**Calculated bulk modulus and elastic constant C33 for crystals that contain lanthanum**

This table lists the bulk modulus and elastic constant C33 of 13 crystals that contain lanthanum, as calculated with PET-OMAD-S in UPET.

| crystal | structure | bulk modulus (GPa) | C33 (GPa) |
|---|---|---|---|
| LaAl2N3 | P-3m1 | 176.6 | 414.23 |
| LaRu3SiSb | P-6m2 | 161.6 | 298.29 |
| LaIn2N3 | P-3m1 | 149.2 | 395.87 |
| La2PN | R-3m | 89.3 | 120.43 |
| LaIn3Si2 | P6/mmm | 58.4 | 94.68 |
| LaHg2 | P6/mmm | 58.3 | 62.86 |
| SrLaGe4 | P6/mmm | 52.8 | 78.03 |
| BaLaAl4 | P6/mmm | 40.2 | 33.71 |
| RbLaCl4 | R-3m | 40.1 | 37.47 |
| LaY4Mg5 | P4/mmm | 38.8 | 45.84 |
| La6MgGa | P4/mmm | 34.8 | 50.11 |
| La6MgZn | P4/mmm | 34.1 | 48.49 |
| La2WS6 | R-3 | 28.6 | 27.22 |

Where the elastic constant C33 is higher, the bulk modulus tends to be higher too. Compared with BaLaAl4, La6MgGa has the higher elastic constant C33 (50.11 GPa against 33.71 GPa), yet its bulk modulus, at 34.8 GPa against 40.2 GPa, is lower. Elastic constant C33 ranges from 27.22 GPa for La2WS6 to 414.23 GPa for LaAl2N3.